Band gap and ionisation energy of films with (001) faces

Below are band gap and ionisation energy for 13 films with (001) faces. Every value is a calculated result. The calculations used LAK and were run in VASP. Structure relaxation was done in a separate step with PBE.

```
crystal       crystal structure                    film  band gap (eV)  ionisation energy (eV)
Y2Sc3N5(001)                  –  11 Å, Y at the surface           0.62                    2.50
CdSnO3(001)                Pnma                   8.3 Å           1.13                    6.92
Ag2SO4(001)                Fddd                  12.3 Å           1.80                    6.59
ScN(001)              rock salt                  11.3 Å           0.59                    3.83
TiO2(001)                  C2/m                  19.0 Å           3.01                    7.31
NiWO4(001)                 P2/c                   5.0 Å           1.84                    7.29
GeO2(001)              P4_12_12                   5.5 Å           2.64                    8.54
SnO2(001)              I4_1/amd                  10.4 Å           0.26                    6.64
ZnWO4(001)                 P2/c                  10.0 Å           3.65                    8.15
CoSbS(001)                P2_13                  11.7 Å           0.50                    4.93
SiO2(001)              P4_12_12                   8.9 Å           3.99                    8.47
TlCl(001)             rock salt                  16.3 Å           3.06                    5.83
Si(001)                 diamond        15.0 Å, H-capped           1.59                    5.21
```

The band gap is largest for SiO2(001) (3.99 eV) and smallest for SnO2(001) (0.26 eV). The band gap and the ionisation energy mostly rise together. Where the band gap is larger, the ionisation energy is usually higher too. The tendency does not hold for every pair. For Y2Sc3N5(001), the band gap is larger than for SnO2(001) (0.62 eV and 0.26 eV), but the ionisation energy is lower (2.50 eV and 6.64 eV).